Point defects in crystals that contain indium: change in volume per atom, substitution energy and distance to the site's neighbours

Listed below are 14 point defects in crystals that contain indium with their change in volume per atom, substitution energy and distance to the site's neighbours, as obtained from PET-MAD-S 1.6 calculations in UPET.

```
crystal      crystal structure                                                              defect  change in volume (%)  substitution energy (eV)  mean distance to neighbours (Å)
Ga3In3As4P2               C222                                           C-doped, cell of 24 atoms                 −3.93                      2.90                             2.14
AlInAs2                    R3m                                          Ge-doped, cell of 32 atoms                  0.06                      1.64                             2.49
AlGaIn2Sb4                Pmm2                                          Pb-doped, cell of 32 atoms                  0.91                      0.84                             2.92
Sc3GaInN5                   Cm                                           Y-doped, cell of 30 atoms                  2.22                      0.83                             2.32
AlGaInSb3                 P3m1  Pb-doped, +1% biaxial strain in the (0001) plane, cell of 24 atoms                  0.78                      0.79                             2.93
GaIn3GeTe5                Imm2                                           P-doped, cell of 30 atoms                 −2.10                      0.60                             2.71
Ga3In2As5                  R3m                                          Si-doped, cell of 30 atoms                 −1.92                      0.50                             2.39
InCuO2                    R-3m                                          Cd-doped, cell of 28 atoms                  1.53                      0.06                             2.11
In4Te3                    R-3m                                          Pb-doped, cell of 28 atoms                  1.47                     −0.16                             3.22
Mg2AlIn                   P2/m                                          Sn-doped, cell of 32 atoms                  1.29                     −0.31                             3.17
In2B2AsP3                   Pm                                          Zn-doped, cell of 32 atoms                 −2.27                     −0.48                             2.31
In6SbAs5                    Pm                                          Se-doped, cell of 24 atoms                  1.01                     −0.51                             2.78
InCuSe2                  I-42d                                          Hf-doped, cell of 32 atoms                 −0.10                     −0.75                             2.56
In8As5N3                 I-4m2                                           S-doped, cell of 32 atoms                 −0.49                     −1.26                             2.59
```

A relation between substitution energy and distance to the site's neighbours cannot be made out from these values. Of all entries, C-doped Ga3In3As4P2 has the highest substitution energy, 2.90 eV, and S-doped In8As5N3 the lowest substitution energy, −1.26 eV.

The 6 crystals that contain gallium have a mean substitution energy of 1.08 eV, the remaining ones a mean of −0.22 eV. Pb-doped AlGaIn2Sb4 and Y-doped Sc3GaInN5 have nearly the same substitution energy (0.84 eV and 0.83 eV), but their distance to the site's neighbours differs clearly: 2.92 Å and 2.32 Å.

Neutral defects only. The reference for exchanged atoms is the pure elements.